Calculated lattice parameter c, Poisson's ratio and elastic constant C13 for crystals of the NiAs type

The values of lattice parameter c, Poisson's ratio and elastic constant C13 below were calculated, not measured. They cover 6 crystals of the NiAs type and were obtained with PET-MAD-S 1.6 in UPET 0.3.1.

```
crystal,c (Å),Poisson's ratio,C13 (GPa)
AlCu,8.0709,0.2855,66.2
NbC,5.5294,0.2904,201.5
AlAs,5.9977,0.3557,58.1
NbS,6.6817,0.2694,129.1
ZnCu,8.2818,0.3059,70.3
AlP,5.7274,0.3128,52.6
```

The highest elastic constant C13 belongs to NbC. The lowest belongs to AlP. Crystals with a higher Poisson's ratio mostly have a lower elastic constant C13. The tendency does not hold for NbC and AlCu. NbC has a higher Poisson's ratio (0.2904 vs. 0.2855). Its elastic constant C13 is nonetheless higher (201.5 GPa vs. 66.2 GPa). The mean elastic constant C13 is 59.0 GPa among the 3 crystals that contain aluminium. It is 133.6 GPa among the others.